A comparison of volume per atom and band gap in crystals that contain aluminium

For each of 9 crystals that contain aluminium, the volume per atom and band gap given in the table were obtained from PBEsol+D3(BJ) calculations carried out with GPAW.

| crystal | structure | volume per atom (Å³) | band gap (eV) |
|---|---|---|---|
| LiAlO2 | Cmmm | 10.4 | 4.1 |
| Al3Cu2 | P-3m1 | 14.0 | 0.0 |
| AlAgSe2 | I-42d | 23.4 | 1.2 |
| AlGa2As2P | Imm2 | 21.6 | 1.3 |
| Al2InAs3 | I-4m2 | 23.9 | 1.2 |
| AlGaIn2As4 | P-42m | 24.7 | 0.4 |
| AlGaIn2As2P2 | Cmm2 | 23.4 | 0.8 |
| LiAlSi | half-Heusler | 16.6 | 0.0 |
| Al2In2SbAsP2 | Pm | 24.7 | 0.5 |

For the crystals listed, volume per atom and band gap appear to be unrelated, at least in any clear way. Of the crystals in the table, 5 contain arsenic. Their volume per atom averages 23.7 Å³, against 16.1 Å³ for the others.

It is known that PBEsol+D3(BJ) usually gives band gaps smaller than those measured.